**Table of substitution energy and maximum atomic spin moment for point defects in crystals that contain oxygen**

The 12 point defects in crystals that contain oxygen in the table below were calculated with r2SCAN in VASP, and for each we give the substitution energy and maximum atomic spin moment.

```json
[
  {"crystal": "Ba2ZrTiO6", "crystal structure": "Pmm2", "defect": "In-doped, cell of 40 atoms", "substitution energy (eV)": 6.58, "max. spin moment of an atom (μB)": 0.1},
  {"crystal": "SiO2", "crystal structure": "P6_322", "defect": "H-doped, cell of 36 atoms", "substitution energy (eV)": 7.08, "max. spin moment of an atom (μB)": 0.2},
  {"crystal": "Ba3Nb2O8", "crystal structure": "R-3m", "defect": "Ge-doped, cell of 26 atoms", "substitution energy (eV)": 6.20, "max. spin moment of an atom (μB)": 0.3},
  {"crystal": "Ta2O5", "crystal structure": "Cmmm", "defect": "As-doped, cell of 28 atoms", "substitution energy (eV)": 6.97, "max. spin moment of an atom (μB)": 0.4},
  {"crystal": "Sr2PdO3", "crystal structure": "Immm", "defect": "N-doped, cell of 30 atoms", "substitution energy (eV)": 4.49, "max. spin moment of an atom (μB)": 0.5},
  {"crystal": "SiCO4", "crystal structure": "P2_1", "defect": "Ga-doped, cell of 24 atoms", "substitution energy (eV)": -1.54, "max. spin moment of an atom (μB)": 0.5},
  {"crystal": "WMoO6", "crystal structure": "P4cc", "defect": "N-doped, cell of 32 atoms", "substitution energy (eV)": 4.97, "max. spin moment of an atom (μB)": 0.5},
  {"crystal": "Na2SO4", "crystal structure": "Fddd", "defect": "N-doped, cell of 28 atoms", "substitution energy (eV)": 4.91, "max. spin moment of an atom (μB)": 0.5},
  {"crystal": "NbPO5", "crystal structure": "P4/nmm", "defect": "Sn-doped, cell of 28 atoms", "substitution energy (eV)": 6.78, "max. spin moment of an atom (μB)": 0.6},
  {"crystal": "InBiO3", "crystal structure": "R3c", "defect": "Ti-doped, cell of 40 atoms", "substitution energy (eV)": -3.32, "max. spin moment of an atom (μB)": 0.8},
  {"crystal": "Cd2GeSn2O8", "crystal structure": "C2/m", "defect": "V-doped, cell of 26 atoms", "substitution energy (eV)": -2.84, "max. spin moment of an atom (μB)": 1.0},
  {"crystal": "Cu2O", "crystal structure": "Pn-3m", "defect": "Ru-doped, cell of 24 atoms", "substitution energy (eV)": 1.90, "max. spin moment of an atom (μB)": 1.9}
]
```

Of all the entries, H-doped SiO2 reaches the highest substitution energy (7.08 eV), while Ti-doped InBiO3 has the lowest substitution energy (-3.32 eV). Crystals with a larger maximum atomic spin moment mostly show a lower substitution energy, although not every pair need follow this. One exception is given by Sn-doped NbPO5 and N-doped Sr2PdO3: the maximum atomic spin moment is larger for Sn-doped NbPO5 (0.6 μB) than for N-doped Sr2PdO3 (0.5 μB), while the substitution energy is higher for Sn-doped NbPO5 (6.78 eV) than for N-doped Sr2PdO3 (4.49 eV). Defect energies are for neutral defects, with atoms exchanged with the pure elements.